### Films with (11-20) faces: minimum direct gap, mean nearest-neighbour distance and electron affinity

Here, 12 films with (11-20) faces are listed with their minimum direct gap, mean nearest-neighbour distance and electron affinity. Each value was computed with HSE06 in the unnamed code.

| crystal | crystal structure | film | minimum direct gap (eV) | mean nearest-neighbour distance (Å) | electron affinity (eV) |
|---|---|---|---|---|---|
| CaCu2S2(11-20) | P-3m1 | 7.7 Å | 2.2 | 2.3961 | 2.37 |
| GaCdSbSe(11-20) | R3m | 15.1 Å | 1.5 | 2.5503 | 3.85 |
| ZnAlPS(11-20) | R3m | 17.2 Å | 3.0 | 2.3123 | 3.65 |
| Sr2ScBiO6(11-20) | R-3 | 5.8 Å | 3.1 | 2.0781 | 3.32 |
| CdCN2(11-20) | R-3m | 15.9 Å | 3.4 | 1.4969 | 2.22 |
| CsIBr2(11-20) | R-3m | 12.8 Å | 3.2 | 2.9755 | 3.64 |
| MgZn2P2(11-20) | P-3m1 | 3.9 Å | 2.2 | 2.4010 | 3.28 |
| SnPb3O6(11-20) | R-3 | 5.9 Å | 2.6 | 2.0660 | 3.31 |
| SrTa2O6(11-20) | P-31m | 5.3 Å | 6.1 | 1.9358 | 1.72 |
| ZnSe(11-20) | R3m | 8.0 Å | 3.0 | 2.4052 | 3.40 |
| In2S3(11-20) | R-3c | 9.9 Å | 1.5 | 2.5133 | 5.33 |
| ZnAl4As4Se(11-20) | R3m | 4.0 Å | 2.7 | 2.3782 | 3.40 |

Among these crystals, the mean nearest-neighbour distance is largest for CsIBr2(11-20), with 2.9755 Å. It is smallest for CdCN2(11-20), with 1.4969 Å. Most crystals with a larger mean nearest-neighbour distance also show a larger electron affinity. This does not have to hold for every pair. The trend does not hold for CaCu2S2(11-20) and Sr2ScBiO6(11-20). CaCu2S2(11-20) has a mean nearest-neighbour distance of 2.3961 Å, while Sr2ScBiO6(11-20) has 2.0781 Å. However, CaCu2S2(11-20) has an electron affinity of 2.37 eV, which is smaller than the 3.32 eV of Sr2ScBiO6(11-20). Compare GaCdSbSe(11-20) and In2S3(11-20). Their mean nearest-neighbour distance is almost the same, 2.5503 Å and 2.5133 Å. Their electron affinity is not, with 3.85 eV for GaCdSbSe(11-20) and 5.33 eV for In2S3(11-20).